Listed below are 8 crystals of two elements with their elastic constant C44, elastic constant C13 and formation energy, each worked out in SevenNet 0.13.0 with SevenNet-l3i5.

| crystal | C44 (GPa) | C13 (GPa) | formation energy (eV/atom) |
|---|---|---|---|
| Ta8C5 (R-3m) | 82.00 | 183.99 | −0.5995 |
| HfH2 (I4/mmm) | 41.45 | 117.10 | −0.4756 |
| PdSi (NiAs type) | 63.52 | 138.65 | −0.4182 |
| SiC (R3m) | 107.18 | 86.30 | −0.2670 |
| Ge3N4 (P6_3/m) | 62.02 | 85.37 | −0.0942 |
| Fe5Pd (P-6m2) | 49.37 | 110.20 | 0.0138 |
| Si9Sn7 (R3m) | 21.76 | 34.56 | 0.1734 |
| NbCu (R-3m) | 47.10 | 56.54 | 0.3593 |

- Looking down the formation energy column, the largest value belongs to NbCu (0.3593 eV/atom) and the smallest to Ta8C5 (−0.5995 eV/atom).
- If you sort the crystals by formation energy, the elastic constant C13 generally falls as you go, if not at every single step.
- Not every crystal fits, though. PdSi has a higher formation energy than HfH2 (−0.4182 eV/atom against −0.4756 eV/atom), yet a higher elastic constant C13 (138.65 GPa against 117.10 GPa).